For 15 films that contain ruthenium, the surface energy and mean nearest-neighbour distance were calculated with PET-MAD-S 1.6, using UPET 0.3.1. The results are collected in the following table.

```
crystal          crystal structure    film  surface energy (J/m²)  mean nearest-neighbour distance (Å)
PtRu2(001)                    Immm   8.2 Å                    3.2                               2.5750
NbAl2Ru3(10-10)              P-3m1   7.5 Å                    2.9                               2.5583
TiRu(110)                CsCl type   6.5 Å                    2.9                               2.6098
TaVRu2(110)                 P4/mmm   8.3 Å                    2.8                               2.5637
RhRu(001)                     C2/m   9.2 Å                    2.7                               2.6012
RhRu2(001)                    C2/c   8.5 Å                    2.7                               2.5756
Ru3Mo(0001)               P6_3/mmc   8.6 Å                    2.5                               2.5533
TiRu2(001)                I4_1/amd   5.9 Å                    2.5                               2.6077
GaRu2P(100)                   P2_1  14.3 Å                    2.2                               2.3204
Al3CuRu2(110)               P4/mmm   8.6 Å                    2.1                               2.5219
RuAs2(100)                    Pnnm   8.1 Å                    2.1                               2.4064
Ru2Sb2TeS(001)                P2_1  12.0 Å                    1.6                               2.4562
Mg3Ru2(001)                 P4_132   3.4 Å                    1.5                               2.5783
ZnIrRuSn(110)                 P4mm   8.8 Å                    1.5                               2.6222
Al3Ru2(001)                 I4/mmm  14.3 Å                    1.5                               2.5290
```

Across these crystals, the mean nearest-neighbour distance did not follow the surface energy in any recognisable way.